Table of change in volume per atom, distance to the site's neighbours and density of states near the Fermi level for point defects in crystals that contain tantalum

Listed below are 7 point defects in crystals that contain tantalum. For each, the change in volume per atom, distance to the site's neighbours and density of states near the Fermi level were calculated with HSE06, using the unnamed plane-wave code.

```
crystal     crystal structure                      defect  change in volume (%)  mean distance to neighbours (Å)  DOS within 0.4 eV of the Fermi level (states/eV per atom)
Ba2NaTa3O9              P-3m1   S-doped, cell of 30 atoms                   3.0                           2.3870                                                      0.181
Ba3TiTa2O9              P-3m1  Cl-doped, cell of 45 atoms                   2.8                           2.4027                                                      0.220
Ta2GaC               P6_3/mmc  In-doped, cell of 32 atoms                   1.2                           2.9962                                                      0.291
TaC                 rock salt  Ag-doped, cell of 54 atoms                   0.7                           2.3449                                                      0.230
Ta2Si                  I4/mcm  Ag-doped, cell of 24 atoms                   0.1                           3.0291                                                      0.406
Ta3Au                   Pm-3n  Pt-doped, cell of 32 atoms                  -0.3                           2.8923                                                      0.856
Ti7TaC4                   R3m   W-doped, cell of 48 atoms                  -0.6                           2.0812                                                      0.402
```

In most cases, the crystal with the higher density of states near the Fermi level has the smaller change in volume per atom. Some pairs break this pattern. In-doped Ta2GaC and Ag-doped TaC form an exception. The density of states near the Fermi level of In-doped Ta2GaC is 0.291 states/eV per atom, against 0.230 states/eV per atom for Ag-doped TaC. The change in volume per atom of In-doped Ta2GaC is 1.2 %, which is larger than the 0.7 % of Ag-doped TaC. Pt-doped Ta3Au has the highest density of states near the Fermi level, with 0.856 states/eV per atom. S-doped Ba2NaTa3O9 has the lowest, with 0.181 states/eV per atom.